### Computed density and mean nearest-neighbour distance of crystals of space group C2/m

The following table presents the density and mean nearest-neighbour distance of 10 crystals of space group C2/m, as calculated with rev-vdW-DF2 using VASP 6.6.1.

| crystal | density (g/cm³) | mean nearest-neighbour distance (Å) |
|---|---|---|
| ZrHf2Se6 | 6.8 | 2.68 |
| InCuCl4 | 3.9 | 2.53 |
| Hg2Si2Te3S3 | 6.2 | 2.48 |
| GeBiSbTe4 | 6.8 | 3.01 |
| NbWSe4 | 7.7 | 2.56 |
| B3AsN2 | 3.8 | 1.58 |
| Bi2S3 | 6.7 | 2.64 |
| Tl2SnTe3 | 7.1 | 3.00 |
| Mg3GeO4 | 3.6 | 1.95 |
| Ga2Se5 | 5.1 | 2.45 |

In general, the mean nearest-neighbour distance tends to be larger where the density is higher. NbWSe4 and GeBiSbTe4 do not follow the tendency. The density is 7.7 g/cm³ for NbWSe4 and 6.8 g/cm³ for GeBiSbTe4, so higher for NbWSe4, while the mean nearest-neighbour distance of NbWSe4 (2.56 Å) is smaller than that of GeBiSbTe4 (3.01 Å).